### Maximum shift of a host atom, outward shift of the neighbours and defect formation energy for point defects in crystals that contain oxygen

For 14 point defects in crystals that contain oxygen, the maximum shift of a host atom, outward shift of the neighbours and defect formation energy below were calculated with MACE-MPA-0 using MACE.

```
crystal     crystal structure                                                               defect  max. shift of a host atom (Å)  mean outward shift of neighbours (Å)  defect formation energy (eV)
SnSiO4                   Cmmm  Sn vacancy, +1% biaxial strain in the (001) plane, cell of 23 atoms                           0.39                                  0.11                          8.32
Gd2O3                   P-3m1                            O vacancy (6-fold site), cell of 29 atoms                           0.15                                  0.14                          5.33
GeSnO4                 P2_1/c                                         Sn vacancy, cell of 35 atoms                           0.20                                  0.06                         10.75
SiGeO4                 I4_1md                                  Si-on-Ge antisite, cell of 48 atoms                           0.09                                 -0.08                         -2.92
Ba2LiOsO6               Fm-3m                                         Li vacancy, cell of 39 atoms                           0.06                                  0.06                          3.42
TiRuO4                P-42_1m                  O vacancy (next to 2 Ru and 1 Ti), cell of 23 atoms                           0.31                                  0.09                          3.50
YTaO4                    P2/c                            O vacancy (4-fold site), cell of 23 atoms                           0.10                                  0.01                          6.25
SrCaAl2O6              P4/mmm                            O vacancy (site 2 of 2), cell of 29 atoms                           0.21                                  0.19                          0.05
BaNb2PbO6              P4/mmm                            O vacancy (2-fold site), cell of 39 atoms                           0.34                                  0.00                          3.87
MgZnO2                    R3m                  O vacancy (next to 1 Mg and 3 Zn), cell of 27 atoms                           0.29                                 -0.18                          4.80
Li2ZrTeO6                  R3                    Te-on-Li antisite (site 2 of 2), cell of 40 atoms                           0.25                                  0.17                          6.26
Sr2HfTiO6                I4/m                                         Sr vacancy, cell of 29 atoms                           0.26                                  0.07                          8.03
SiSn3O8                  C2/m                           Sn vacancy (site 1 of 2), cell of 35 atoms                           0.25                                  0.05                         10.02
Mg2Zn3CdO6               P3m1                    Cd-on-Mg antisite (site 1 of 2), cell of 36 atoms                           0.29                                  0.20                          3.29
```

Knowing the defect formation energy says little here about the maximum shift of a host atom. The defect formation energy is highest for the Sn vacancy in GeSnO4 and lowest for the Si-on-Ge antisite in SiGeO4, at 10.75 eV and -2.92 eV. Of the crystals, 3 contain tin. Their mean defect formation energy is 9.70 eV, against 3.81 eV for the rest.

The energies given are for neutral defects, taking the pure elements as the source and sink of exchanged atoms.